This table holds surface energy, minimum direct gap and electron affinity of 13 films with (101) faces that contain oxygen, all worked out by calculation in GPAW 26.7.0 with PBEsol.

| crystal | crystal structure | film | surface energy (J/m²) | minimum direct gap (eV) | electron affinity (eV) |
|---|---|---|---|---|---|
| TeO2(101) | P4_12_12 | 12.2 Å | 0.35 | 2.58 | 3.6 |
| Bi2TeO2(101) | I4/mmm | 7.6 Å | 0.49 | 1.13 | 3.2 |
| Bi2SeO2(101) | I4/mmm | 11.1 Å | 0.50 | 1.42 | 3.3 |
| TiO2(101) | I4_1/amd | 14.0 Å | 0.60 | 2.84 | 5.1 |
| Bi2SO2(101) | I4/mmm | 7.3 Å | 0.62 | 1.96 | 2.8 |
| YVO4(101) | I4_1/a | 4.6 Å | 0.72 | 3.54 | 3.6 |
| ZrO2(101) | P4_2/nmc | 11.8 Å | 1.19 | 3.75 | 3.2 |
| Zr4HfO10(101) | I4/m | 8.5 Å | 1.20 | 3.95 | 2.5 |
| HfO2(101) | P4_2/nmc | 11.7 Å | 1.22 | 4.28 | 2.7 |
| GeO2(101) | rutile | 7.3 Å | 1.74 | 1.77 | 5.6 |
| HfGeO4(101) | I4_1/a | 8.8 Å | 1.75 | 3.42 | 2.9 |
| SiO2(101) | rutile | 6.8 Å | 2.11 | 4.46 | 2.7 |
| BeO(101) | P4_2/mnm | 11.6 Å | 2.22 | 6.04 | 1.0 |

Broadly, as the electron affinity rises here, the minimum direct gap falls. Not every pair follows the tendency. TiO2(101) has a larger electron affinity than Bi2TeO2(101) (5.1 eV and 3.2 eV), but its minimum direct gap is larger (2.84 eV and 1.13 eV).